**Table of work function and density of states near the Fermi level: films with (100) faces**

The table lists work function and density of states near the Fermi level for 12 films with (100) faces. All values were calculated with r2SCAN in VASP. All crystals were relaxed with PBEsol first.

```
crystal        crystal structure    film  work function (eV)  DOS within 0.2 eV of the Fermi level (states/eV per atom)
BaCo2Ge2(100)             I4/mmm   7.9 Å                 3.1                                                       0.71
LaAl3Cu(100)                I4mm   6.4 Å                 3.8                                                       0.59
YCuAs2(100)               P4/nmm   7.7 Å                 4.0                                                       0.30
TaW(100)                    C2/m  16.0 Å                 4.0                                                       0.78
InNi2Bi(100)              Pmn2_1   4.0 Å                 4.1                                                       0.73
TiGa3(100)                I4/mmm   3.7 Å                 4.2                                                       0.78
YCuAsP(100)               P4/nmm   3.8 Å                 4.3                                                       0.31
Mo2AsP(100)               Pmn2_1   9.8 Å                 4.4                                                       0.57
TaVN2(100)                  Imm2   7.1 Å                 4.4                                                       0.59
RuAsN(100)                Pmn2_1   7.1 Å                 4.4                                                       0.48
LuOs2Si2(100)             I4/mmm   8.2 Å                 4.7                                                       0.80
IrSi(100)                   Pnma  11.1 Å                 5.0                                                       0.58
```

0.80 states/eV per atom for LuOs2Si2(100) is the highest density of states near the Fermi level listed. The lowest is 0.30 states/eV per atom, for YCuAs2(100). In this table, density of states near the Fermi level and work function show no clear relation. Compare LaAl3Cu(100) (density of states near the Fermi level 0.59 states/eV per atom, work function 3.8 eV) with IrSi(100) (density of states near the Fermi level 0.58 states/eV per atom, work function 5.0 eV). Close in the first, clearly apart in the second. Averaged over the 4 crystals that contain arsenic, the density of states near the Fermi level comes to 0.41 states/eV per atom. Over the others it comes to 0.69 states/eV per atom.